## Maximum atomic spin moment, work function and density of states near the Fermi level across films that contain manganese

For 9 films that contain manganese, the table gives the maximum atomic spin moment, work function and density of states near the Fermi level as calculated with PBE in Quantum ESPRESSO.

| crystal | crystal structure | film | max. spin moment of an atom (μB) | work function (eV) | DOS within 0.2 eV of the Fermi level (states/eV per atom) |
|---|---|---|---|---|---|
| MnFe2(001) | Fmmm | 18.1 Å | 2.41 | 4.88 | 1.2 |
| MnP(100) | – | 8 Å, P at the surface | 2.46 | 4.85 | 0.7 |
| Mn3SbP2(001) | – | 9 Å, Sb at the surface | 2.57 | 4.76 | 0.7 |
| MnReW2(010) | – | 9 Å, Mn at the surface | 2.99 | 4.67 | 1.0 |
| Mn3Sn(0001) | P6_3/mmc | 4.3 Å | 3.21 | 4.27 | 1.1 |
| Mn2Al5(100) | P4/mbm | 13.2 Å | 2.89 | 4.12 | 0.5 |
| MnCu(11-20) | R-3m | 9.0 Å | 3.87 | 4.06 | 0.8 |
| MnMo(100) | Cmmm | 6.2 Å | 3.61 | 3.86 | 1.3 |
| MnBe3B2(111) | – | 11 Å, Mn at the surface | 2.69 | 3.76 | 0.5 |

With 4.88 eV, MnFe2(001) tops the table in work function, and MnBe3B2(111) comes last with 3.76 eV. Crystals with a larger work function tend to have a smaller maximum atomic spin moment, although the trend is not strict. Compared with MnBe3B2(111), Mn3Sn(0001) has a larger work function (4.27 eV against 3.76 eV) but a larger maximum atomic spin moment (3.21 μB against 2.69 μB), contrary to the trend.